In the table that follows, 9 films with (10-10) faces are listed together with their ionisation energy, mean nearest-neighbour distance and band gap. These values were not measured but calculated, with LDA in SIESTA.

<table>
<tr><th>crystal</th><th>crystal structure</th><th>film</th><th>ionisation energy (eV)</th><th>mean nearest-neighbour distance (Å)</th><th>band gap (eV)</th></tr>
<tr><td>Al2S3(10-10)</td><td>R-3c</td><td>3.5 Å</td><td>6.2</td><td>2.281</td><td>2.838</td></tr>
<tr><td>ZnO(10-10)</td><td>wurtzite</td><td>8.4 Å</td><td>6.2</td><td>1.891</td><td>1.240</td></tr>
<tr><td>ZnSe(10-10)</td><td>–</td><td>10 Å, Se at the surface</td><td>6.1</td><td>2.412</td><td>1.807</td></tr>
<tr><td>MgZnSe2(10-10)</td><td>P6_3mc</td><td>10.8 Å</td><td>5.9</td><td>2.433</td><td>1.794</td></tr>
<tr><td>AlP(10-10)</td><td>wurtzite</td><td>6.7 Å</td><td>5.7</td><td>2.301</td><td>1.728</td></tr>
<tr><td>InP(10-10)</td><td>wurtzite</td><td>3.6 Å</td><td>5.4</td><td>2.490</td><td>1.869</td></tr>
<tr><td>Zn3TeSe2(10-10)</td><td>–</td><td>10 Å, Te at the surface</td><td>5.2</td><td>2.457</td><td>1.213</td></tr>
<tr><td>CaMgS2(10-10)</td><td>R-3m</td><td>4.5 Å</td><td>5.1</td><td>2.560</td><td>2.330</td></tr>
<tr><td>K2BrCl(10-10)</td><td>R-3m</td><td>7.6 Å</td><td>4.9</td><td>2.942</td><td>2.818</td></tr>
</table>

In most cases, a crystal with a higher ionisation energy than another had a smaller mean nearest-neighbour distance. This did not hold for ZnSe(10-10) and AlP(10-10). The ionisation energy of ZnSe(10-10) was higher (6.1 eV against 5.7 eV), while its mean nearest-neighbour distance was larger (2.412 Å against 2.301 Å).